## Tabulated band gaps for crystals that contain oxygen

Collected below are the band gaps of 13 crystals that contain oxygen, obtained from PBEsol calculations carried out with CP2K 2026.2. Only the mean atomic mass is independent of the calculations. It is obtained from the formula of each crystal.

| crystal | structure | band gap (eV) | mean atomic mass (u) |
|---|---|---|---|
| BaSrO2 | P4/mmm | 2.0 | 64 |
| TaNb3O8 | Pmmm | 0.0 | 49 |
| LiTaGeO5 | C2/c | 3.8 | 43 |
| Zr3SiO8 | P2/m | 2.6 | 36 |
| ScBiO3 | P3m1 | 1.1 | 60 |
| BaMgCd2O4 | P4/mmm | 0.0 | 56 |
| SrTaNO2 | Ama2 | 1.1 | 63 |
| SiO2 | Fddd | 6.1 | 20 |
| Ba2MgWO6 | Fm-3m | 2.9 | 58 |
| GaAgO2 | R-3m | 0.5 | 52 |
| CaWPb2O6 | Fm-3m | 2.4 | 73 |
| WGeO4 | I-4m2 | 0.0 | 53 |
| WGe2SnO8 | Cmm2 | 0.0 | 48 |

In this set, knowing the mean atomic mass of a crystal says little about its band gap. Band gaps calculated with PBEsol are usually smaller than measured ones.